Fermi velocity, transverse speed of sound and elastic constant C44 of crystals of three elements

Listed here are 11 crystals of three elements together with their Fermi velocity, transverse speed of sound and elastic constant C44, each value having been calculated at the PBE level in the unnamed code.

```json
[
  {"crystal": "TiAlC2 (P4/mmm)", "mean Fermi velocity (×10⁵ m/s)": 4.23, "transverse speed of sound (km/s)": 5.18, "C44 (GPa)": 87},
  {"crystal": "MoSiC2 (P3m1)", "mean Fermi velocity (×10⁵ m/s)": 3.65, "transverse speed of sound (km/s)": 4.40, "C44 (GPa)": 77},
  {"crystal": "Hf2CN (P4/mmm)", "mean Fermi velocity (×10⁵ m/s)": 8.95, "transverse speed of sound (km/s)": 3.80, "C44 (GPa)": 177},
  {"crystal": "TiMn2Mo (Heusler)", "mean Fermi velocity (×10⁵ m/s)": 3.46, "transverse speed of sound (km/s)": 3.68, "C44 (GPa)": 82},
  {"crystal": "TiAlNi2 (Heusler)", "mean Fermi velocity (×10⁵ m/s)": 2.86, "transverse speed of sound (km/s)": 3.23, "C44 (GPa)": 97},
  {"crystal": "In2CN (R-3m)", "mean Fermi velocity (×10⁵ m/s)": 4.89, "transverse speed of sound (km/s)": 3.03, "C44 (GPa)": 68},
  {"crystal": "LiZnCu2 (P4/mmm)", "mean Fermi velocity (×10⁵ m/s)": 10.19, "transverse speed of sound (km/s)": 2.31, "C44 (GPa)": 58},
  {"crystal": "Eu2TeS (P4/mmm)", "mean Fermi velocity (×10⁵ m/s)": 1.31, "transverse speed of sound (km/s)": 2.13, "C44 (GPa)": 20},
  {"crystal": "CoW2Si (F-43m)", "mean Fermi velocity (×10⁵ m/s)": 3.62, "transverse speed of sound (km/s)": 2.03, "C44 (GPa)": 73},
  {"crystal": "InBSb2 (R3m)", "mean Fermi velocity (×10⁵ m/s)": 4.59, "transverse speed of sound (km/s)": 1.93, "C44 (GPa)": 23},
  {"crystal": "ZnGaCu2 (P4/mmm)", "mean Fermi velocity (×10⁵ m/s)": 11.46, "transverse speed of sound (km/s)": 1.80, "C44 (GPa)": 54}
]
```

- Among the crystals in the table, TiAlC2 has the highest transverse speed of sound, at 5.18 km/s, while ZnGaCu2 has the lowest, at 1.80 km/s.
- As a rule, those crystals whose transverse speed of sound is higher also have an elastic constant C44 that is higher.
- Not every pair follows the trend. MoSiC2, whose transverse speed of sound is higher than that of TiAlNi2 (4.40 km/s versus 3.23 km/s), has an elastic constant C44 of 77 GPa, which is lower than the 97 GPa found for TiAlNi2.
- The 4 crystals that contain carbon have a mean transverse speed of sound of 4.10 km/s, compared with 2.44 km/s for the others.